We calculated the surface energy, band gap and electron affinity of 14 films with (11-20) faces with r2SCAN, using the unnamed code. The results are collected in the table.

| crystal | crystal structure | film | surface energy (J/m²) | band gap (eV) | electron affinity (eV) |
|---|---|---|---|---|---|
| Ga2In3As5(11-20) | R3m | 6.3 Å | 0.61 | 0.69 | 4.50 |
| Al2In3As5(11-20) | R3m | 6.3 Å | 0.68 | 0.75 | 4.60 |
| Mg3N2(11-20) | R-3c | 8.1 Å | 1.68 | 0.76 | 2.19 |
| MgGeN2(11-20) | P3m1 | 9.6 Å | 1.21 | 1.19 | 3.78 |
| GaInAs2(11-20) | P3m1 | 10.3 Å | 0.50 | 1.25 | 3.97 |
| InHgPSe(11-20) | R3m | 6.3 Å | 0.47 | 1.34 | 4.25 |
| NaBiO3(11-20) | R-3 | 8.4 Å | 1.02 | 1.35 | 5.84 |
| In2PN(11-20) | P3m1 | 3.9 Å | 0.47 | 1.88 | 3.66 |
| MgHfIn2O6(11-20) | P-3m1 | 5.2 Å | 1.10 | 2.24 | 3.49 |
| MgZnO2(11-20) | P3m1 | 9.9 Å | 1.34 | 2.60 | 3.24 |
| GaAlN2(11-20) | P3m1 | 9.5 Å | 2.21 | 2.79 | 3.19 |
| Zn2BeSe2S(11-20) | P3m1 | 7.6 Å | 0.31 | 3.04 | 3.11 |
| Al2O3(11-20) | R3m | 4.5 Å | 1.67 | 3.62 | 3.03 |
| Ca2BrCl3(11-20) | P-6m2 | 4.7 Å | 0.13 | 5.39 | 1.63 |

The electron affinity ranged from 1.63 eV for Ca2BrCl3(11-20) to 5.84 eV for NaBiO3(11-20). Crystals with a larger electron affinity mostly had a smaller band gap, though not in every case.

Comparing In2PN(11-20) with Mg3N2(11-20) gave an exception. In2PN(11-20) had a larger electron affinity, 3.66 eV against 2.19 eV, and still a band gap that was larger, 1.88 eV against 0.76 eV. Another case that did not fit was NaBiO3(11-20) compared with MgGeN2(11-20). With 5.84 eV, NaBiO3(11-20) had the larger electron affinity of the two (MgGeN2(11-20): 3.78 eV). Its band gap, however, was larger, with 1.35 eV for NaBiO3(11-20) and 1.19 eV for MgGeN2(11-20). Averaged over the 3 crystals that contain arsenic, the electron affinity was 4.36 eV. For the remaining crystals the mean was 3.40 eV.